Elastic constant C33, Poisson's ratio and Debye temperature in a set of crystals of two elements

The table below lists the elastic constant C33, Poisson's ratio and Debye temperature of 11 crystals of two elements, as calculated with PET-MAD-S 1.6 in UPET 0.3.1.

| crystal | structure | C33 (GPa) | Poisson's ratio | elastic Debye temperature (K) |
|---|---|---|---|---|
| TaN | WC type | 692 | 0.168 | 568.2 |
| CdS | wurtzite | 90 | 0.388 | 203.2 |
| MgAl | R-3m | 110 | 0.260 | 458.3 |
| SnPb3 | P-4m2 | 44 | 0.337 | 124.4 |
| MgO | wurtzite | 110 | 0.330 | 577.5 |
| TiAl3 | I4/mmm | 201 | 0.157 | 660.9 |
| CdTe | P3_121 | 72 | 0.330 | 171.1 |
| Si7Pb | I-42m | 119 | 0.252 | 405.7 |
| BP | wurtzite | 444 | 0.142 | 1051.8 |
| V2In | I4/mmm | 194 | 0.303 | 386.5 |
| Na2Ga3 | I4/mmm | 54 | 0.336 | 211.7 |

- The elastic constant C33 is highest for TaN, with 692 GPa, and lowest for SnPb3, with 44 GPa.
- As a rule, those crystals whose elastic constant C33 is higher have a Poisson's ratio that is lower.
- An exception is CdS compared with Na2Ga3. Its elastic constant C33 is higher: 90 GPa versus 54 GPa. Its Poisson's ratio is higher: 0.388 versus 0.336.